### Crystals that contain gallium: Poisson's ratio and volume per atom

Please find below the Poisson's ratio and volume per atom of 10 crystals that contain gallium, which I calculated with PBEsol in VASP.

| crystal | Poisson's ratio | volume per atom (Å³) |
|---|---|---|
| AlGaSe3 (Cc) | 0.235 | 24.4 |
| GaTlSb2 (P-4m2) | 0.298 | 32.4 |
| GaSb2P3 (Imm2) | 0.157 | 21.2 |
| LiGaHg2Te4 (I-4) | 0.332 | 31.6 |
| AlGaIn2Sb3As (Amm2) | 0.283 | 30.2 |
| BaGaSiH (P3m1) | 0.185 | 19.9 |
| Ga5InSb3As3 (Cm) | 0.261 | 26.4 |
| Ga3AsP2O12 (C2) | 0.226 | 13.3 |
| Ga2InAs2P (Imm2) | 0.261 | 23.5 |
| Al2GaAs2N (I-4m2) | 0.281 | 17.6 |

In the table, GaTlSb2 has the largest volume per atom and Ga3AsP2O12 the smallest volume per atom, with values of 32.4 Å³ and 13.3 Å³ respectively. Crystals with a higher Poisson's ratio tend, on the whole, to have a larger volume per atom as well. This does not hold for Al2GaAs2N and AlGaSe3. The Poisson's ratio of Al2GaAs2N is higher, at 0.281 against 0.235, but its volume per atom is smaller, at 17.6 Å³ against 24.4 Å³. Although the Poisson's ratio of AlGaIn2Sb3As and that of Al2GaAs2N are almost equal, at 0.283 and 0.281, their volume per atom differs clearly: 30.2 Å³ against 17.6 Å³.